The Poisson's ratio, density, mean nearest-neighbour distance and maximum zone-centre phonon frequency without LO shift in this table come from PET-MAD-S 1.6 calculations in UPET and cover 15 crystals that contain nitrogen.

```json
[
  {"crystal": "Ta2MoN3 (P-6m2)", "Poisson's ratio": 0.2434, "density (g/cm³)": 13.11, "mean nearest-neighbour distance (Å)": 2.20, "max. phonon at Γ, no LO shift (cm⁻¹)": 783},
  {"crystal": "Ta5NbN6 (P-62m)", "Poisson's ratio": 0.2336, "density (g/cm³)": 13.09, "mean nearest-neighbour distance (Å)": 2.08, "max. phonon at Γ, no LO shift (cm⁻¹)": 737},
  {"crystal": "ZrHf3N4 (I4/mmm)", "Poisson's ratio": 0.2588, "density (g/cm³)": 12.05, "mean nearest-neighbour distance (Å)": 2.26, "max. phonon at Γ, no LO shift (cm⁻¹)": 514},
  {"crystal": "ZrTaN2 (C2/m)", "Poisson's ratio": 0.1952, "density (g/cm³)": 11.08, "mean nearest-neighbour distance (Å)": 2.22, "max. phonon at Γ, no LO shift (cm⁻¹)": 673},
  {"crystal": "Hf5GeN8 (Pm)", "Poisson's ratio": 0.3429, "density (g/cm³)": 8.39, "mean nearest-neighbour distance (Å)": 2.00, "max. phonon at Γ, no LO shift (cm⁻¹)": 865},
  {"crystal": "TiMoN2 (Pmm2)", "Poisson's ratio": 0.1960, "density (g/cm³)": 7.26, "mean nearest-neighbour distance (Å)": 2.15, "max. phonon at Γ, no LO shift (cm⁻¹)": 585},
  {"crystal": "GeSn2N4 (I-42d)", "Poisson's ratio": 0.2628, "density (g/cm³)": 6.38, "mean nearest-neighbour distance (Å)": 1.91, "max. phonon at Γ, no LO shift (cm⁻¹)": 787},
  {"crystal": "YGaIn4N6 (Cm)", "Poisson's ratio": 0.3277, "density (g/cm³)": 6.38, "mean nearest-neighbour distance (Å)": 2.08, "max. phonon at Γ, no LO shift (cm⁻¹)": 618},
  {"crystal": "ScV2IN2 (P-6m2)", "Poisson's ratio": 0.2841, "density (g/cm³)": 5.94, "mean nearest-neighbour distance (Å)": 2.15, "max. phonon at Γ, no LO shift (cm⁻¹)": 467},
  {"crystal": "GaAlN2 (R-3m)", "Poisson's ratio": 0.2226, "density (g/cm³)": 5.90, "mean nearest-neighbour distance (Å)": 2.05, "max. phonon at Γ, no LO shift (cm⁻¹)": 771},
  {"crystal": "BeCuN (P2_1/c)", "Poisson's ratio": 0.3509, "density (g/cm³)": 4.82, "mean nearest-neighbour distance (Å)": 1.73, "max. phonon at Γ, no LO shift (cm⁻¹)": 954},
  {"crystal": "YAl2InN4 (P3m1)", "Poisson's ratio": 0.3748, "density (g/cm³)": 4.81, "mean nearest-neighbour distance (Å)": 1.96, "max. phonon at Γ, no LO shift (cm⁻¹)": 836},
  {"crystal": "YSc5N6 (P2/m)", "Poisson's ratio": 0.1699, "density (g/cm³)": 4.65, "mean nearest-neighbour distance (Å)": 2.24, "max. phonon at Γ, no LO shift (cm⁻¹)": 659},
  {"crystal": "ScAl2InN4 (I-4)", "Poisson's ratio": 0.2978, "density (g/cm³)": 4.47, "mean nearest-neighbour distance (Å)": 1.96, "max. phonon at Γ, no LO shift (cm⁻¹)": 704},
  {"crystal": "Al4PN3 (P-43m)", "Poisson's ratio": 0.2509, "density (g/cm³)": 2.98, "mean nearest-neighbour distance (Å)": 1.99, "max. phonon at Γ, no LO shift (cm⁻¹)": 607}
]
```

Sorting by mean nearest-neighbour distance puts the crystals roughly, but not exactly, in order of falling Poisson's ratio. One case against the trend: for ZrHf3N4 the mean nearest-neighbour distance is 2.26 Å and the Poisson's ratio is 0.2588, for TiMoN2 the mean nearest-neighbour distance is 2.15 Å and the Poisson's ratio is 0.1960. The larger mean nearest-neighbour distance here comes with the higher Poisson's ratio. I also found Hf5GeN8 and GeSn2N4 going against it. With 2.00 Å against 1.91 Å, Hf5GeN8 has a larger mean nearest-neighbour distance than GeSn2N4, while its Poisson's ratio of 0.3429 is higher than that of GeSn2N4, which is 0.2628. Hf5GeN8 and Al4PN3 have nearly the same mean nearest-neighbour distance (2.00 Å and 1.99 Å), but clearly different Poisson's ratios (0.3429 and 0.2509). The highest Poisson's ratio in the table belongs to YAl2InN4 (0.3748), the lowest to YSc5N6 (0.1699).